Table of volume per atom and bulk modulus for a set of crystals of space group P4/mmm

For this screening we calculated the volume per atom and bulk modulus of 8 crystals of space group P4/mmm using PET-OMAD-S as implemented in UPET, and the results are collected in the table.

| crystal | volume per atom (Å³) | bulk modulus (GPa) |
|---|---|---|
| CsSnI2Br | 43.19 | 17.88 |
| SrCa2La | 40.85 | 18.10 |
| Rb2AgBiBr6 | 35.94 | 21.54 |
| La6MgAl | 30.48 | 34.69 |
| Ca2TeSe | 28.35 | 46.55 |
| HfSF2 | 20.39 | 99.99 |
| Mg2AsH | 16.03 | 57.20 |
| Al7Si | 15.82 | 77.56 |

- HfSF2 stands out with the highest bulk modulus in the table (99.99 GPa), and CsSnI2Br has the lowest bulk modulus (17.88 GPa).
- There is a general tendency for a higher bulk modulus to come with a smaller volume per atom, with some exceptions.
- Compare HfSF2 with Mg2AsH: the bulk modulus is higher for HfSF2 (99.99 GPa against 57.20 GPa), while the volume per atom is larger (20.39 Å³ against 16.03 Å³).